## Densities of crystals of space group Pm-3m

The table lists densities for 8 crystals of space group Pm-3m, calculated with PBE+D3(BJ) in VASP. Mean atomic mass is not a calculated result. It follows from the formula.

| crystal | mean atomic mass (u) | density (g/cm³) |
|---|---|---|
| C4N | 12.4 | 2.8 |
| Na3HSe | 29.8 | 2.8 |
| Cl | 35.5 | 2.6 |
| K | 39.1 | 0.9 |
| Mn3AgN | 57.3 | 7.7 |
| Ga | 69.7 | 6.1 |
| Ge | 72.6 | 6.3 |
| Mo | 96.0 | 9.5 |

The highest density belongs to Mo (9.5 g/cm³), the lowest density to K (0.9 g/cm³). On the whole, density follows mean atomic mass: the higher the mean atomic mass, the higher the density, with exceptions. Compare K and C4N. K has a higher mean atomic mass (39.1 u vs 12.4 u), but its density is lower: 0.9 g/cm³ vs 2.8 g/cm³. The volume per atom is 72.81 Å³ for K and 7.25 Å³ for C4N. This outweighs the heavier atoms of K, so K is the less dense of the two.